Crystals of four elements: transverse speed of sound, Young's modulus, density and elastic constant C44

We calculated transverse speed of sound, Young's modulus, density and elastic constant C44 for 12 crystals of four elements. The method was PBEsol. The program was the unnamed code. The results are listed below.

| crystal | structure | transverse speed of sound (km/s) | Young's modulus (GPa) | density (g/cm³) | C44 (GPa) |
|---|---|---|---|---|---|
| HfVMoC2 | R3m | 3.791 | 354.2 | 9.83 | 119.30 |
| ZnBe3SeS3 | R3m | 3.819 | 126.2 | 3.45 | 44.15 |
| Ba3TiSn2O9 | P-3m1 | 3.826 | 250.7 | 6.90 | 99.87 |
| TaVRuW | F-43m | 2.746 | 289.3 | 14.50 | 88.52 |
| RbPb2AsBr2 | P-6m2 | 1.463 | 35.0 | 6.26 | 19.15 |
| K2TaBiO6 | Fm-3m | 3.824 | 248.9 | 6.93 | 78.71 |
| Na3TaSe3S | R3m | 1.162 | 8.8 | 2.47 | 6.37 |
| Al3NiCuRu | P3m1 | 2.773 | 140.0 | 6.67 | 38.30 |
| TiNb2GeC4 | P3m1 | 2.888 | 129.0 | 5.60 | 61.99 |
| HfTiAsC | P3m1 | 1.726 | 76.5 | 9.04 | 32.92 |
| BaSr3Sb2O | I4mm | 2.263 | 64.0 | 5.06 | 21.39 |
| AlRhRuMo | P4mm | 3.591 | 327.3 | 9.88 | 164.85 |

Where the Young's modulus is higher, the density is usually higher too. ZnBe3SeS3 and RbPb2AsBr2 run against this tendency. The Young's modulus of ZnBe3SeS3 is higher, at 126.2 GPa against 35.0 GPa. Yet its density is lower, at 3.45 g/cm³ against 6.26 g/cm³. The mean density is 10.35 g/cm³ for the 3 crystals that contain ruthenium. For the remaining crystals it is 6.17 g/cm³.